Volume per atom and formation energy for a set of crystals of space group P-3m1

All the values in the table below come from calculations, not measurements: PBEsol in VASP was used to work out the volume per atom and formation energy of 10 crystals of space group P-3m1.

| crystal | volume per atom (Å³) | formation energy (eV/atom) |
|---|---|---|
| Pt2Ge3 | 17.573 | -0.25 |
| TiCrAlC | 12.129 | -0.47 |
| Ag2AuCl3 | 20.173 | -0.20 |
| Li5AgCl6 | 16.949 | -1.62 |
| Cr2MoO9 | 12.122 | -1.54 |
| Li2AlRhO4 | 10.704 | -1.84 |
| TlIr2Sn2 | 19.956 | -0.01 |
| TiNb3Al2Rh6 | 14.787 | -0.61 |
| Ti4GaSn | 16.640 | -0.41 |
| Zr4Nb2CN5 | 11.446 | -1.53 |

Of the crystals in the table, Ag2AuCl3 has the largest volume per atom, at 20.173 Å³, and Li2AlRhO4 has the smallest, at 10.704 Å³. In most cases, a crystal whose volume per atom is larger also has a higher formation energy. Compare Li5AgCl6 with TiCrAlC. Although Li5AgCl6 has the larger volume per atom of the two (16.949 Å³ and 12.129 Å³), its formation energy of -1.62 eV/atom is lower than the -0.47 eV/atom of TiCrAlC. If we pick out the 3 crystals that contain aluminium, their average volume per atom is 12.540 Å³. For the others, it is 16.408 Å³.